In the following table, 6 crystals of space group P4_2/mnm are compared by their minimum direct gaps, as calculated with LDA in VASP 6.6.1. The calculations start from structures previously relaxed with PBEsol. As a quantity determined by the formula, the mean atomic mass is not among the calculated results.

| crystal | minimum direct gap (eV) | mean atomic mass (u) |
|---|---|---|
| Ga3Fe | 0.61 | 66 |
| SnO2 | 0.91 | 50 |
| TiO2 | 1.79 | 27 |
| Ta2CdO6 | 2.68 | 63 |
| Ta2ZnO6 | 2.72 | 58 |
| MgTa2O6 | 2.87 | 54 |

For the crystals listed, the mean atomic mass varies without any clear dependence on the minimum direct gap.